Elastic constant C13, shear modulus and minimum direct gap across crystals that contain aluminium

Take 13 crystals that contain aluminium. Their elastic constant C13, shear modulus and minimum direct gap, as listed below, were obtained from PBE+D3(BJ) calculations in CP2K 2026.2.

```
crystal   structure  C13 (GPa)  shear modulus (GPa)  minimum direct gap (eV)
AlP        wurtzite       43.1                47.12                      2.5
Al3AsP2        P3m1       41.4                46.43                      2.4
Al2SeS        P-6m2       11.9                21.12                      2.3
Al5As3P2        R3m       39.4                44.24                      2.2
Al2GaP3        P3m1       43.6                50.13                      2.1
LiAlS2          R3m       23.9                20.63                      1.7
AlIn2P3       I-4m2       56.8                35.67                      1.3
AlBAs2        P-4m2       58.0                63.94                      0.8
Al2SbAs         R3m       31.1                34.90                      0.5
InAlSb2         R3m       26.4                24.54                      0.4
LaAlTe3        P3m1       19.3                14.49                      0.4
LiAlTe2         R3m       17.1                15.54                      0.4
AlIn2As3       P3m1       32.6                29.57                      0.1
```

The shear modulus and the elastic constant C13 tend to move together. A higher shear modulus usually comes with a higher elastic constant C13. There can be exceptions. Not every pair follows this. For AlP, the shear modulus is 47.12 GPa, above the 35.67 GPa of AlIn2P3. But the elastic constant C13 of AlP is 43.1 GPa, which is lower than the 56.8 GPa of AlIn2P3.

One more exception involves Al2SeS and LaAlTe3. On shear modulus, Al2SeS is ahead with the higher value: 21.12 GPa against 14.49 GPa. On elastic constant C13, though, Al2SeS comes out lower: 11.9 GPa against 19.3 GPa. 5 of the crystals contain phosphorus. Their average elastic constant C13 comes to 44.9 GPa. The other crystals average 27.5 GPa. In the table, AlBAs2 has the highest elastic constant C13. That value is 58.0 GPa. At the other end sits Al2SeS, with 11.9 GPa.